### Computed band gaps across crystals that contain sulfur

Calculations with TPSS in Quantum ESPRESSO give the band gaps of 14 crystals that contain sulfur, collected in the table below. Before these calculations, the crystal structures had been relaxed with PBEsol. Unlike the other columns, the mean atomic mass needs no calculation, since the formula alone fixes it.

| crystal | structure | band gap (eV) | mean atomic mass (u) |
|---|---|---|---|
| PtS | NiAs type | 0.000 | 113.6 |
| RuS2 | rutile | 0.000 | 55.1 |
| Na4CaCS | P-6m2 | 0.000 | 25.2 |
| CdS | rock salt | 0.506 | 72.2 |
| CdS | P3_121 | 0.756 | 72.2 |
| MgHfS3 | P4mm | 0.833 | 59.8 |
| Ag6HS2Cl | C2 | 1.071 | 74.8 |
| NaS | P6_3/mmc | 1.521 | 27.5 |
| CdZnS2 | P3m1 | 1.637 | 60.5 |
| CdZnS2 | P-4m2 | 1.681 | 60.5 |
| MgCdS2 | P-4m2 | 2.339 | 50.2 |
| Cs4Au6S5 | P31m | 2.427 | 124.9 |
| ZnAl2S4 | spinel | 2.763 | 35.4 |
| Li6HS2Cl | C2 | 3.523 | 14.2 |

Knowing the mean atomic mass of a crystal here says little about its band gap.